### Lattice parameter c and longitudinal speed of sound of crystals of space group I-4 that contain selenium

Using PET-OMAD-S in UPET, we obtained the lattice parameter c and longitudinal speed of sound of 14 crystals of space group I-4 that contain selenium. The table shows them.

| crystal | c (Å) | longitudinal speed of sound (km/s) |
|---|---|---|
| Li2AlInSe4 | 11.21 | 3.71 |
| Sc2CdSe4 | 11.66 | 2.76 |
| In2CdSe4 | 11.52 | 3.00 |
| Ga2HgSe4 | 10.82 | 3.14 |
| CuAgHgSiSe4 | 11.17 | 3.72 |
| CaGa2Se4 | 8.21 | 3.13 |
| HgAl2Se4 | 10.78 | 3.39 |
| GaCuSiSe4 | 10.28 | 3.99 |
| ZnAlGaSe4 | 10.87 | 3.96 |
| GaAg2BSe4 | 10.29 | 3.89 |
| GaAgSiSe4 | 10.18 | 3.42 |
| AlGaAg2Se4 | 11.07 | 3.77 |
| AlAgSiSe4 | 10.37 | 3.65 |
| CaAl2Se4 | 8.18 | 3.42 |

The highest longitudinal speed of sound in the table belongs to GaCuSiSe4 (3.99 km/s). The lowest longitudinal speed of sound belongs to Sc2CdSe4 (2.76 km/s). We find no clear link between longitudinal speed of sound and lattice parameter c in these crystals. Compare Ga2HgSe4 and CaGa2Se4. Their longitudinal speeds of sound, 3.14 km/s and 3.13 km/s, are almost equal. Their lattice parameters c, 10.82 Å and 8.21 Å, are clearly different.